### Calculated maximum zone-centre phonon frequency without LO shift, bulk modulus and elastic constant C13 of crystals of space group P-6m2

Below are 15 crystals of space group P-6m2 with their maximum zone-centre phonon frequency without LO shift, bulk modulus and elastic constant C13. All values were calculated with r2SCAN using the unnamed code.

| crystal | max. phonon at Γ, no LO shift (cm⁻¹) | bulk modulus (GPa) | C13 (GPa) |
|---|---|---|---|
| WMo2C3 | 716.2 | 376.6 | 169.1 |
| NbW2CN2 | 695.0 | 379.9 | 190.9 |
| TiTaN2 | 688.9 | 320.2 | 150.4 |
| LuGaIn2O6 | 688.7 | 171.6 | 110.2 |
| ZrMo3N4 | 673.4 | 323.2 | 207.4 |
| Zr2HfTaN4 | 653.8 | 284.7 | 147.7 |
| Mo2AlC | 645.7 | 222.9 | 123.3 |
| W2MoN3 | 502.4 | 372.9 | 244.5 |
| Ta4NbP5 | 402.7 | 206.6 | 155.3 |
| AlGaIn2Se6 | 356.4 | 66.5 | 37.5 |
| TiAl2Ag | 333.8 | 114.5 | 67.8 |
| Al3Cd | 320.6 | 77.8 | 60.8 |
| TiTaCo6 | 311.2 | 253.9 | 146.5 |
| BaAlGa | 259.5 | 40.0 | 15.9 |
| Cu3Pd3Sn2 | 215.5 | 142.5 | 111.5 |

Among these, NbW2CN2 has the highest bulk modulus (379.9 GPa) and BaAlGa has the lowest bulk modulus (40.0 GPa). In most cases, the crystals with a higher bulk modulus also show a higher elastic constant C13. Compare WMo2C3 with ZrMo3N4. Although the bulk modulus of WMo2C3 is higher (376.6 GPa against 323.2 GPa), its elastic constant C13 is lower, at 169.1 GPa against 207.4 GPa. NbW2CN2 and W2MoN3 also go against the trend. NbW2CN2 has the higher bulk modulus (379.9 GPa against 372.9 GPa), yet its elastic constant C13 is lower (190.9 GPa against 244.5 GPa). The mean bulk modulus is 376.5 GPa across the 3 crystals that contain tungsten, compared with 185.4 GPa across the others.

Keep in mind that these results say nothing about whether each crystal can be made. Some are known only from calculations.